### Minimum optical phonon frequency and density of states near the Fermi level of crystals of two elements

This table covers 21 crystals of two elements. Listed are minimum optical phonon frequency and density of states near the Fermi level, calculated at the PBEsol level with Quantum ESPRESSO 7.5.

| crystal | structure | min. optical phonon at Γ (cm⁻¹) | DOS within 0.2 eV of the Fermi level (states/eV per atom) |
|---|---|---|---|
| CoSi2 | fluorite | 341.3 | 0.34 |
| Al2Au | antifluorite | 229.2 | 0.30 |
| ZnNi | P4/mmm | 226.2 | 0.30 |
| TiMo2 | CdI2 type | 195.2 | 1.02 |
| NiMo3 | Cu3Au type | 191.5 | 0.81 |
| IrO2 | rutile | 173.5 | 0.48 |
| TcSi | P2_13 | 163.8 | 0.71 |
| NbRh | P4/mmm | 158.9 | 0.81 |
| NbPd3 | I4/mmm | 155.4 | 0.46 |
| WMo | Cmmm | 144.4 | 0.54 |
| GaMo3 | Pm-3n | 143.9 | 0.45 |
| NiCu | R-3m | 139.0 | 0.86 |
| LiO | P6_3/mmc | 130.0 | 1.19 |
| Hf2Ag | I4/mmm | 109.3 | 0.41 |
| Ti3Sb | Pm-3n | 97.4 | 1.63 |
| CdAu3 | Cu3Au type | 75.5 | 0.31 |
| YPb3 | Cu3Au type | 67.7 | 0.59 |
| Al3Cu5 | Cmmm | 66.6 | 0.18 |
| SrLa | WC type | 54.5 | 1.70 |
| LiAu2 | CdI2 type | 36.8 | 0.25 |
| TiH2 | rutile | -596.5 | 0.31 |

Density of states near the Fermi level is highest for SrLa (1.70 states/eV per atom) and lowest for Al3Cu5 (0.18 states/eV per atom). No clear link between minimum optical phonon frequency and density of states near the Fermi level appears in these data. Negative entries in the phonon table denote imaginary frequencies. Their presence shows that the structure is not stable in this form.